**Effective electron mass and minimum direct gap of crystals of four elements**

We calculated the effective electron mass and minimum direct gap of 6 crystals of four elements with PBE+D3(BJ), using Quantum ESPRESSO 7.5, and the results are collected in the table. The crystal structures were relaxed beforehand with PBE. Unlike the other columns, the mean atomic mass needs no calculation beyond the chemical formula.

```
crystal            electron mass (mₑ)  mean atomic mass (u)  minimum direct gap (eV)
MgZnSi2N4 (P2_1)                 0.35                    25                      3.9
MgCdC2O6 (R-3)                   0.90                    26                      4.3
NaLiBrCl (R3m)                   0.39                    36                      4.5
AlGaCu2S4 (I-4)                  0.17                    44                      1.0
Zn2Cd2SeS3 (P3m1)                0.11                    66                      0.6
CsRbClF (P4mm)                   0.47                    68                      4.8
```

As a rule, though not a strict one, the crystals with a larger minimum direct gap are also those with a larger effective electron mass. One exception is NaLiBrCl compared with MgCdC2O6. Although the minimum direct gap of NaLiBrCl is larger, at 4.5 eV against 4.3 eV, its effective electron mass of 0.39 mₑ is smaller than the 0.90 mₑ of MgCdC2O6. Of all the crystals listed, CsRbClF has the largest minimum direct gap (4.8 eV) and Zn2Cd2SeS3 the smallest (0.6 eV).